For 8 crystals that contain antimony I ran PBEsol calculations in Quantum ESPRESSO. The table shows the resulting density, volume per atom and formation energy. The mean atomic mass column comes straight from the chemical formula, not from the calculations.

```
crystal              mean atomic mass (u)  density (g/cm³)  volume per atom (Å³)  formation energy (eV/atom)
Al5SbAs4 (R3m)                      55.64            3.837                24.078                      -0.349
Al2GaSb2As (I-4m2)                  73.69            4.584                26.695                      -0.198
ScHfV2Al4Sb4 (C222)                 76.69            6.885                18.496                      -0.196
Ga2In2SbAsP2 (P3m1)                 78.46            5.131                25.395                      -0.150
BaSrMg4Sb4 (C2/m)                   80.92            4.383                30.659                      -0.773
GaSb3As3P (R3m)                     86.34            4.758                30.133                       0.096
SrAg4SbP (R3m)                      95.98            7.661                20.803                      -0.290
AuHgPbSb2 (Cm)                     169.66           10.401                27.085                       0.037
```

In general, the density and the mean atomic mass go up together here. Where the density is higher, the mean atomic mass tends to be higher too. One case that doesn't fit is ScHfV2Al4Sb4 compared with BaSrMg4Sb4. The density of ScHfV2Al4Sb4 is 6.885 g/cm³ and that of BaSrMg4Sb4 is 4.383 g/cm³, but the mean atomic mass of ScHfV2Al4Sb4 (76.69 u) is lower than the 80.92 u of BaSrMg4Sb4.

The volume per atom explains it. For BaSrMg4Sb4 it is 30.659 Å³, compared with 18.496 Å³ for ScHfV2Al4Sb4, and that more than makes up for the heavier atoms of BaSrMg4Sb4. Averaged over the 4 crystals that contain arsenic, the density is 4.577 g/cm³. For the rest it is 7.332 g/cm³. I get the highest density for AuHgPbSb2, 10.401 g/cm³, and the lowest density for Al5SbAs4, 3.837 g/cm³.